### Change in volume per atom and distance to the site's neighbours in point defects in crystals that contain gallium

Listed are 18 point defects in crystals that contain gallium with their change in volume per atom and distance to the site's neighbours, as calculated with PET-OMat-S in UPET.

| crystal | crystal structure | defect | change in volume (%) | mean distance to neighbours (Å) |
|---|---|---|---|---|
| GaAlP2 | Cm | 16.7% Sn | 6.218 | 2.65 |
| Y2GaN3 | P3m1 | S-doped, cell of 24 atoms | 3.435 | 2.65 |
| AlGa3As2N2 | P3m1 | Sn-doped, cell of 32 atoms | 2.664 | 2.15 |
| Ga2InN3 | Cm | Pb-doped, cell of 24 atoms | 1.880 | 2.23 |
| Al2Ga2As3P | P-4m2 | Se-doped, cell of 32 atoms | 1.158 | 2.57 |
| Ga3AlN4 | P3m1 | C-doped, cell of 32 atoms | 1.046 | 1.94 |
| ZnGaPS | R3m | Se-doped, cell of 28 atoms | 1.021 | 2.48 |
| GaInO3 | C2/m | 12.5% Zn | 0.589 | 1.98 |
| GaFe3 | Cu3Au type | Mn-doped, cell of 32 atoms | 0.198 | 2.59 |
| GaP | I-4m2 | Ge-doped, +1.2% biaxial strain in the (001) plane, cell of 32 atoms | 0.075 | 2.38 |
| Al5Ga2As7 | C2 | Zn-doped, cell of 28 atoms | -0.112 | 2.48 |
| Ga2TeSe2 | I4_1md | Sb-doped, cell of 30 atoms | -0.163 | 2.66 |
| GaBi | P4/nmm | 12.5% Cd | -0.181 | 3.21 |
| GaIr | CsCl type | Si-doped, cell of 32 atoms | -0.259 | 2.57 |
| GaInSe3 | R32 | Al-doped, cell of 30 atoms | -0.506 | 2.61 |
| NaLiGaH2 | I4mm | Si-doped, cell of 25 atoms | -0.702 | 1.60 |
| AlGa2InAs4 | P-4m2 | Ge-doped, cell of 32 atoms | -0.956 | 2.51 |
| GaIn3O6 | R3 | Si-doped, cell of 40 atoms | -1.853 | 1.88 |

Distance to the site's neighbours and change in volume per atom are not clearly related in these crystals.